# Computed minimum direct gap, mean nearest-neighbour distance, formation energy and density for crystals that contain gallium

What follows are the calculated minimum direct gap, mean nearest-neighbour distance, formation energy and density of 9 crystals that contain gallium. The method was PBEsol, and the program was Quantum ESPRESSO.

| crystal | minimum direct gap (eV) | mean nearest-neighbour distance (Å) | formation energy (eV/atom) | density (g/cm³) |
|---|---|---|---|---|
| Y2ScGaN4 (C2/m) | 1.28 | 2.22 | -1.383 | 5.8 |
| ScGa2InN4 (R3m) | 1.70 | 2.18 | -0.531 | 6.9 |
| AlGaAsP (Pmc2_1) | 1.20 | 2.38 | -0.418 | 3.9 |
| GaInCu2S4 (I-4) | 0.40 | 2.30 | -0.567 | 4.7 |
| GaAgSe2 (I-42d) | 0.22 | 2.47 | -0.410 | 5.7 |
| GaInP2 (Cm) | 0.99 | 2.40 | -0.292 | 4.5 |
| Ga3In2As3P2 (Imm2) | 0.26 | 2.45 | -0.265 | 5.1 |
| Sc3Ga3WO12 (R3) | 3.38 | 1.93 | -2.628 | 5.8 |
| Ga5InN6 (P31m) | 1.36 | 1.96 | -0.501 | 6.3 |

- The mean nearest-neighbour distance is largest for GaAgSe2 (2.47 Å) and smallest for Sc3Ga3WO12 (1.93 Å).
- In most cases, the crystals with the larger mean nearest-neighbour distance show the smaller minimum direct gap.
- ScGa2InN4 and Ga5InN6 break the pattern. The mean nearest-neighbour distance of ScGa2InN4, 2.18 Å, is larger than the 1.96 Å of Ga5InN6. Even so, its minimum direct gap is larger: 1.70 eV against 1.36 eV.

These results say nothing about whether each crystal can be made. Some of them are purely theoretical.